The following values of the volume per atom and elastic constant C12 refer to 15 crystals that contain tin and were obtained from PET-MAD-S 1.6 calculations performed with UPET.

```json
[
  {"crystal": "Si4SnC3", "structure": "P3m1", "volume per atom (Å³)": 13.83, "C12 (GPa)": 87.92},
  {"crystal": "Si2GeSnC2", "structure": "I-4m2", "volume per atom (Å³)": 15.28, "C12 (GPa)": 58.49},
  {"crystal": "SnPF", "structure": "P-6m2", "volume per atom (Å³)": 16.58, "C12 (GPa)": 108.09},
  {"crystal": "LiInPtSn", "structure": "F-43m", "volume per atom (Å³)": 18.01, "C12 (GPa)": 86.18},
  {"crystal": "CuAu2Sn3", "structure": "P6_3/mmc", "volume per atom (Å³)": 21.48, "C12 (GPa)": 72.88},
  {"crystal": "Si3Ge4Sn2C", "structure": "R3m", "volume per atom (Å³)": 21.77, "C12 (GPa)": 56.38},
  {"crystal": "ZrSnSe4", "structure": "P-4m2", "volume per atom (Å³)": 25.74, "C12 (GPa)": 104.00},
  {"crystal": "Sn2SeS", "structure": "R-3m", "volume per atom (Å³)": 26.04, "C12 (GPa)": 29.90},
  {"crystal": "Be2SiSnSb4", "structure": "I-4", "volume per atom (Å³)": 26.21, "C12 (GPa)": 39.58},
  {"crystal": "InSn3", "structure": "Fm-3m", "volume per atom (Å³)": 26.56, "C12 (GPa)": 51.97},
  {"crystal": "CaLaSn", "structure": "P6_3/mmc", "volume per atom (Å³)": 30.68, "C12 (GPa)": 30.70},
  {"crystal": "SiSn7", "structure": "P-43m", "volume per atom (Å³)": 33.33, "C12 (GPa)": 33.37},
  {"crystal": "BaSn2Sb2", "structure": "P-3m1", "volume per atom (Å³)": 35.50, "C12 (GPa)": 46.13},
  {"crystal": "CdSnBiSb", "structure": "R3m", "volume per atom (Å³)": 36.75, "C12 (GPa)": 33.31},
  {"crystal": "Rb2SnPbI6", "structure": "P4/mmm", "volume per atom (Å³)": 49.19, "C12 (GPa)": 18.30}
]
```

A tendency can be seen for the elastic constant C12 to be lower in those crystals whose volume per atom is larger. BaSn2Sb2 and Sn2SeS illustrate that the relation is not strict: BaSn2Sb2 has the larger volume per atom of the two (35.50 Å³ against 26.04 Å³), yet the higher elastic constant C12 (46.13 GPa against 29.90 GPa).